Volume per atom and band gap for a set of crystals with the rock-salt structure

The volume per atom and band gap of 8 crystals with the rock-salt structure were calculated with PBE in VASP, and the results are collected in the following table.

| crystal | volume per atom (Å³) | band gap (eV) |
|---|---|---|
| KCl | 32.5 | 5.0 |
| PbTe | 35.4 | 0.8 |
| BiAs | 27.5 | 0.0 |
| AgBr | 24.9 | 0.7 |
| GaCd | 23.9 | 0.0 |
| RbCl | 37.6 | 4.8 |
| CsCl | 44.3 | 4.8 |
| LaH | 18.2 | 0.0 |

The 3 crystals that contain chlorine have a mean band gap of 4.9 eV, compared with 0.3 eV for the others. A larger band gap is, for most entries, accompanied by a larger volume per atom. KCl and RbCl run counter to this tendency. With 5.0 eV, KCl has a larger band gap than RbCl with 4.8 eV, but a smaller volume per atom: 32.5 Å³ compared with 37.6 Å³. The densities given here are likely slightly too low, because PBE usually gives volumes slightly larger than measured.